The table below gives the substitution energy and change in volume per atom of 9 phosphorus-doped crystals, calculated with MACE-MPA-0 in MACE.

```
crystal  crystal structure                     defect  substitution energy (eV)  change in volume (%)
ZnGa2O4             spinel  P-doped, cell of 28 atoms                     5.520                  4.09
In4SnS8                R3m  P-doped, cell of 26 atoms                     1.704                  0.42
Ta2C             CdI2 type  P-doped, cell of 27 atoms                     1.470                  2.53
TiSiC2              P6_3mc  P-doped, cell of 32 atoms                     0.691                  3.46
Hf4C3N               Pm-3m  P-doped, cell of 32 atoms                     1.155                  2.24
LiScS2                R-3m  P-doped, cell of 28 atoms                     2.331                  0.62
Al2CdS4             spinel  P-doped, cell of 28 atoms                     1.767                  0.46
HfC              rock salt  P-doped, cell of 32 atoms                     0.700                  2.25
ZrTiN2              P4/mmm  P-doped, cell of 32 atoms                     2.699                  2.40
```

In this table, the substitution energy and the change in volume per atom do not appear to be related in any clear way. Of the crystals in the table, P-doped ZnGa2O4 has the largest change in volume per atom, at 4.09 %, and P-doped In4SnS8 has the smallest change in volume per atom, at 0.42 %. The 3 crystals that contain sulfur have a mean change in volume per atom of 0.50 %, the others one of 2.83 %. The defects are neutral, and their energies refer to atoms exchanged with the pure elements.